With SevenNet-0 in SevenNet 0.13.0, the elastic constant C11, longitudinal speed of sound and maximum zone-centre phonon frequency without LO shift were calculated for 14 crystals of three elements. The results are listed in the table. The column of mean atomic mass comes from the formula, not from the calculations.

```
crystal            C11 (GPa)  longitudinal speed of sound (km/s)  mean atomic mass (u)  max. phonon at Γ, no LO shift (cm⁻¹)
LiAlSe2 (R3m)           66.7                                 4.0                 47.97                                 455.0
MnCoNi6 (P4/mmm)       245.7                                 5.5                 58.25                                 283.9
Ta5RuW4 (P4/mmm)       303.7                                 4.2                174.12                                 150.9
AlCuO2 (R-3m)          252.0                                 7.2                 30.63                                 633.6
Ta3RuO8 (R-3)          310.9                                 5.7                 64.33                                 612.0
ZrCoO3 (R3c)           219.2                                 6.2                 39.63                                 683.9
TiMoC (P3m1)           330.9                                 6.9                 51.94                                 580.4
FeCo2Pd (P4mm)         156.1                                 4.0                 70.03                                 285.5
Hf2GaC (P6_3/mmc)      195.5                                 4.2                109.68                                 522.7
Al4Ni3Ag (P4/mmm)      154.3                                 5.5                 48.98                                 374.8
Ba2IN (R-3m)            52.4                                 3.2                103.89                                 285.3
Pb2SbF (P4/mmm)         81.3                                 2.8                138.79                                  87.7
Ti4TeSe3 (P-6m2)       111.8                                 4.8                 69.50                                 254.2
TiTaW2 (Heusler)       267.6                                 4.2                149.12                                 184.7
```

The elastic constant C11 ranges from 52.4 GPa for Ba2IN to 330.9 GPa for TiMoC. Crystals with a higher longitudinal speed of sound mostly have a higher elastic constant C11 as well. This is a tendency, not a strict rule. One exception is ZrCoO3 compared with Ta5RuW4: ZrCoO3 has the higher longitudinal speed of sound of the two (6.2 km/s against 4.2 km/s), yet its elastic constant C11 is lower (219.2 GPa against 303.7 GPa). A mean elastic constant C11 of 294.1 GPa is obtained for the 3 crystals that contain tantalum. The remaining crystals give 169.6 GPa.